### The band gap, electron affinity and energy above the bulk of sheets that contain tungsten

Calculations with optB88-vdW in CP2K 2026.2 yield the band gap, electron affinity and energy above the bulk of the 6 sheets that contain tungsten in the table.

```
crystal,form,band gap (eV),electron affinity (eV),energy above the bulk (J/m²)
WMoBr4O4,2 layers,0.69,6.21,0.2
WS2,3 layers,1.25,4.17,0.5
WMoSe4,2 layers,1.25,4.05,0.4
WSe2,5 layers,1.11,3.96,0.4
WTe2,3 layers,0.91,3.80,0.4
W2Se3S,2 layers,1.23,3.77,0.4
```

Crystals with a higher energy above the bulk tend to have a larger band gap as well. The 3 crystals that contain selenium have a mean band gap of 1.20 eV, the others one of 0.95 eV.